The table lists density of states near the Fermi level and substitution energy for 14 point defects in crystals that contain sulfur. All values were calculated with r2SCAN+D3(BJ) in VASP 6.6.1.

<table>
<tr><th>crystal</th><th>crystal structure</th><th>defect</th><th>DOS within 0.4 eV of the Fermi level (states/eV per atom)</th><th>substitution energy (eV)</th></tr>
<tr><td>TaSnSeS3</td><td>Pm</td><td>Sb-doped, cell of 24 atoms</td><td>0.27</td><td>0.392</td></tr>
<tr><td>TaWS4</td><td>P-3m1</td><td>Br-doped, cell of 36 atoms</td><td>0.30</td><td>-0.037</td></tr>
<tr><td>TaMo3S8</td><td>P-6m2</td><td>As-doped, cell of 36 atoms</td><td>0.19</td><td>2.526</td></tr>
<tr><td>TaMoSeS3</td><td>P3m1</td><td>P-doped, cell of 24 atoms</td><td>0.33</td><td>2.216</td></tr>
<tr><td>TaWSeS3</td><td>P3m1</td><td>Te-doped, cell of 36 atoms</td><td>0.33</td><td>0.877</td></tr>
<tr><td>PtSnSe3S</td><td>P3m1</td><td>P-doped, cell of 24 atoms</td><td>0.15</td><td>1.582</td></tr>
<tr><td>TaS2</td><td>R-3m</td><td>Br-doped, cell of 24 atoms</td><td>0.46</td><td>0.225</td></tr>
<tr><td>NbWSe2S2</td><td>P-6m2</td><td>Sb-doped, cell of 24 atoms</td><td>0.38</td><td>2.673</td></tr>
<tr><td>Nb2WMoS8</td><td>Pmm2</td><td>Se-doped, cell of 24 atoms</td><td>0.40</td><td>0.458</td></tr>
<tr><td>Pt3Se5S</td><td>Cm</td><td>P-doped, cell of 27 atoms</td><td>0.17</td><td>0.399</td></tr>
<tr><td>Sn2TeSeS2</td><td>Cm</td><td>Br-doped, cell of 24 atoms</td><td>0.22</td><td>-0.330</td></tr>
<tr><td>TaWTeS3</td><td>P3m1</td><td>V-doped, cell of 24 atoms</td><td>0.40</td><td>0.659</td></tr>
<tr><td>TiMoS4</td><td>P-6m2</td><td>As-doped, cell of 24 atoms</td><td>0.36</td><td>1.914</td></tr>
<tr><td>VS2</td><td>CdI2 type</td><td>Te-doped, cell of 27 atoms</td><td>0.61</td><td>1.066</td></tr>
</table>

Between the density of states near the Fermi level and the substitution energy, this table shows no clear connection. Sb-doped NbWSe2S2 has the highest substitution energy in the table, at 2.673 eV. Br-doped Sn2TeSeS2 has the lowest, at -0.330 eV.

The defects are neutral. Their energies are for atoms exchanged with the pure elements.